### Computed volume per atom, density and minimum direct gap for crystals that contain titanium

The volume per atom, density and minimum direct gap below are computed values. We got them with rVV10 in Quantum ESPRESSO 7.5, for 7 crystals that contain titanium. Everything is calculated except the mean atomic mass. That one you read off the formula.

```
crystal,mean atomic mass (u),volume per atom (Å³),density (g/cm³),minimum direct gap (eV)
TiSi2O6 (C222),22.2,15.99,2.31,4.15
BaCaTi2O6 (P4/mmm),36.9,12.43,4.93,2.03
Sc2TiPbO6 (R32),44.1,13.06,5.61,1.83
BaSrTi2O6 (Fm-3m),41.7,12.75,5.43,1.77
TiPtSi (half-Heusler),90.3,17.41,8.62,1.70
TiCoSb (half-Heusler),76.2,17.35,7.29,1.67
TiWO5 (I4mm),44.5,17.87,4.14,0.76
```

Which crystal has the highest density? That's TiPtSi, at 8.62 g/cm³. The lowest belongs to TiSi2O6, at 2.31 g/cm³. Put the density next to the mean atomic mass. Mostly, when one goes up, so does the other. Here's an exception. The density of BaSrTi2O6, 5.43 g/cm³, is higher than the 4.14 g/cm³ of TiWO5. Even so, the mean atomic mass of BaSrTi2O6 is lower: 41.7 u, where TiWO5 has 44.5 u. TiWO5 has heavier atoms than BaSrTi2O6. Still, TiWO5 is the less dense one. That is because its atoms take up more room: 17.87 Å³ per atom against 12.75 Å³. The volume difference is the whole story here. We cannot tell from these calculations whether each crystal can actually be made. Some exist only on paper.